With VASP, the lattice parameter a and lattice parameter b were computed at the LDA level for 6 crystals of space group Fmm2 that contain tin, which are collected in the following table.

```
crystal        a (Å)   b (Å)
Li6Zn2Ir6GeSn  8.464  10.815
Li6Zn2Pt6GeSn  8.563  11.034
Li6Zn2Pd6GeSn  8.480  11.067
FeCu2SnS4      7.512   7.537
CoCu2SnSe4     7.848   7.861
Li6Zn2Ni6GeSn  8.215  10.297
```

For most crystals in the table, a larger lattice parameter b is accompanied by a larger lattice parameter a. Against this tendency, the lattice parameter a of Li6Zn2Pd6GeSn (8.480 Å) is smaller than that of Li6Zn2Pt6GeSn (8.563 Å), even though the lattice parameter b of Li6Zn2Pd6GeSn (11.067 Å) is larger than that of Li6Zn2Pt6GeSn (11.034 Å). Among the listed crystals, the lattice parameter a of Li6Zn2Pt6GeSn is largest and that of FeCu2SnS4 is smallest, with 8.563 Å and 7.512 Å respectively. For the series Li6Zn2Ni6GeSn 8.215 Å, Li6Zn2Pd6GeSn 8.480 Å, Li6Zn2Pt6GeSn 8.563 Å, where only one element changes down its group, the lattice parameter a is found to increase monotonically.